### Results for point defects in crystals that contain silicon: defect formation energy and gap between filled and empty levels

Listed are 10 point defects in crystals that contain silicon with their defect formation energy and gap between filled and empty levels, as calculated in Quantum ESPRESSO with PBE.

```
crystal  crystal structure                                                                       defect  defect formation energy (eV)  gap between filled and empty levels (eV)
ZrSiO4               F-43m                                                 Si vacancy, cell of 23 atoms                         14.92                                       0.0
Si3N4                Fd-3m                                   Si vacancy (6-fold site), cell of 27 atoms                          6.86                                       0.0
Al2SiO5               Pnnm                                    O vacancy (site 1 of 4), cell of 31 atoms                          5.78                                       4.1
ZnSiN2                P3m1                                            Zn interstitial, cell of 37 atoms                          5.40                                       0.7
SiC                   P3m1                                   Si vacancy (site 1 of 3), cell of 23 atoms                          4.15                                       0.3
Si4SnC5              I-4m2                             Si-on-C antisite (site 1 of 3), cell of 50 atoms                          3.15                                       1.0
SiGeO4                P2_1                                    O vacancy (site 4 of 4), cell of 23 atoms                          2.99                                       3.9
Si                     R-3                                   Si vacancy (site 1 of 2), cell of 31 atoms                          2.44                                       0.0
W2MoSi6               C222                                                  W vacancy, cell of 35 atoms                          2.18                                       0.0
HfNiSi               I-4m2  Ni interstitial, −0.75% biaxial strain in the (001) plane, cell of 25 atoms                          0.70                                       0.0
```

The 3 crystals that contain oxygen had a mean gap between filled and empty levels of 2.7 eV, the others one of 0.3 eV. Across these crystals, the gap between filled and empty levels showed no clear dependence on the defect formation energy. The energies listed are for neutral defects, where atoms were exchanged with the pure elements.